The minimum optical phonon frequency, density and maximum zone-centre phonon frequency without LO shift in this table were calculated for 9 crystals of space group Pm that contain nitrogen with PBE. The calculations were run in VASP.

| crystal | min. optical phonon at Γ (cm⁻¹) | density (g/cm³) | max. phonon at Γ, no LO shift (cm⁻¹) |
|---|---|---|---|
| GaIn3As3N | 45 | 5.59 | 458.28 |
| Al3GaP2N2 | 116 | 3.28 | 620.14 |
| YGa3N4 | 108 | 5.52 | 683.86 |
| ZnAl6SnN8 | 145 | 4.17 | 739.93 |
| ScAl7N8 | 141 | 3.23 | 791.82 |
| AlGa2AsN4 | 97 | 5.01 | 793.49 |
| Al7InN8 | 104 | 3.84 | 803.71 |
| Si3GeSn2N8 | 86 | 4.71 | 924.33 |
| Si5GeN8 | 153 | 3.52 | 1016.53 |

The density is highest for GaIn3As3N and lowest for ScAl7N8, with values of 5.59 g/cm³ and 3.23 g/cm³. The density and the minimum optical phonon frequency tend to move in opposite directions: a higher density usually comes with a lower minimum optical phonon frequency. For YGa3N4 (density 5.52 g/cm³, minimum optical phonon frequency 108 cm⁻¹) and Si3GeSn2N8 (density 4.71 g/cm³, minimum optical phonon frequency 86 cm⁻¹), the tendency fails: the higher density belongs to YGa3N4, yet its minimum optical phonon frequency is higher. GaIn3As3N and YGa3N4 have nearly the same density, 5.59 g/cm³ and 5.52 g/cm³, but clearly different minimum optical phonon frequencies, 45 cm⁻¹ and 108 cm⁻¹. PBE usually gives volumes slightly larger than measured ones, and so densities that are slightly too low. These results do not establish that every crystal listed can be made. Some of them are known only from calculations.